We calculated the volume per atom and density of states near the Fermi level of 14 crystals that contain scandium with LDA in Quantum ESPRESSO 7.5. The table collects the results. Mean atomic masses are taken from the formulas, not from the calculations.

| crystal | structure | mean atomic mass (u) | volume per atom (Å³) | DOS within 0.2 eV of the Fermi level (states/eV per atom) |
|---|---|---|---|---|
| ScBN2 | R-3m | 20.9 | 8.03 | 0.0 |
| ScAlSiO | R-3m | 29.0 | 15.25 | 0.1 |
| Sc2VN3 | P-3m1 | 30.5 | 9.80 | 0.3 |
| ScAl2 | cubic Laves | 33.0 | 17.20 | 0.6 |
| La2ScTiO6 | P4/mmm | 46.7 | 12.18 | 0.4 |
| Sc3InB | Pm-3m | 52.1 | 19.23 | 1.0 |
| Sc3SnC | Pm-3m | 53.1 | 17.45 | 0.5 |
| ScGa3 | Cu3Au type | 63.5 | 16.03 | 0.4 |
| ScInGeS | P3m1 | 66.1 | 23.28 | 0.2 |
| ScRu | CsCl type | 73.0 | 15.40 | 0.8 |
| ScNbSe4 | P-6m2 | 75.6 | 21.52 | 1.0 |
| ScNbTe4 | P-6m2 | 108.0 | 26.46 | 1.0 |
| ScAlAu2 | Heusler | 116.5 | 16.72 | 0.4 |
| La2ScTa | Pmm2 | 125.9 | 24.54 | 1.3 |

The density of states near the Fermi level ranges from 0.0 states/eV per atom for ScBN2 to 1.3 states/eV per atom for La2ScTa. The crystals with a higher density of states near the Fermi level mostly also have a larger volume per atom. ScRu runs against this tendency: its density of states near the Fermi level is higher than that of ScInGeS (0.8 states/eV per atom vs. 0.2 states/eV per atom), but its volume per atom is smaller (15.40 Å³ vs. 23.28 Å³).